We calculated the transverse speed of sound, elastic constant C44 and elastic constant C11 for 9 crystals that contain cobalt and collected the results in the table below. The method was PET-OMat-S, and the program was UPET 0.3.1. The mean atomic mass in the table was not a result of the calculations. It followed directly from the chemical formula.

```
crystal              transverse speed of sound (km/s)  C44 (GPa)  mean atomic mass (u)  C11 (GPa)
Ga2Co (P4/mmm)                                    2.7      48.93                  66.1     175.70
TiCo6Si2Ge4 (P-6m2)                               3.8      94.11                  57.6     299.02
Al4CoRh2Ru (P4mm)                                 3.8     112.10                  59.2     311.13
CoNi2Pt2 (R3m)                                    2.6      78.01                 113.3     371.56
Co2NiMo2 (I4/mmm)                                 2.5      88.55                  73.7     367.61
Co2Ni3Cu3 (P-4m2)                                 2.8     105.17                  60.6     229.69
MgTi2CoO6 (R3)                                    4.1      63.16                  27.5     300.73
CoNiPtSi3 (R3m)                                   1.5      47.04                  66.2     185.57
AlCo2Pt (I4/mmm)                                  2.3      88.84                  85.0     240.66
```

Of all the crystals, MgTi2CoO6 had the highest transverse speed of sound (4.1 km/s), while CoNiPtSi3 had the lowest (1.5 km/s). When we sorted the crystals by transverse speed of sound, the mean atomic mass mostly went the other way: where the transverse speed of sound was higher, the mean atomic mass was usually lower.

The trend breaks for CoNi2Pt2 and CoNiPtSi3. Although the transverse speed of sound of CoNi2Pt2 is higher (2.6 km/s, compared with 1.5 km/s for CoNiPtSi3), the mean atomic mass of CoNi2Pt2 is higher (113.3 u, compared with 66.2 u). The 3 crystals that contain platinum had a mean transverse speed of sound of 2.1 km/s. For the other crystals the mean was 3.3 km/s.